For 6 crystals of space group R3m, density and Poisson's ratio were computed with MACE at the MACE-MPA-0 level and are collected below.

```
crystal      density (g/cm³)  Poisson's ratio
Sn4SeSO6               5.423             0.29
Si5Ge3Sn2              4.143             0.30
Mg2Zn2Te3Se            4.342             0.32
VTl3Se3S               6.665             0.33
ZnHgS2                 5.829             0.33
Cd2Hg2SeS3             6.011             0.36
```

The data show a tendency for density to be higher where Poisson's ratio is higher. For Si5Ge3Sn2 and Sn4SeSO6, the trend is reversed: 0.30 against 0.29 in Poisson's ratio, but 4.143 g/cm³ against 5.423 g/cm³ in density, so the density of Si5Ge3Sn2 is lower. We find the lowest density for Si5Ge3Sn2, 4.143 g/cm³, and the highest for VTl3Se3S, 6.665 g/cm³.

Calculations of this kind do not show whether all of these crystals can be made, and some exist only on paper.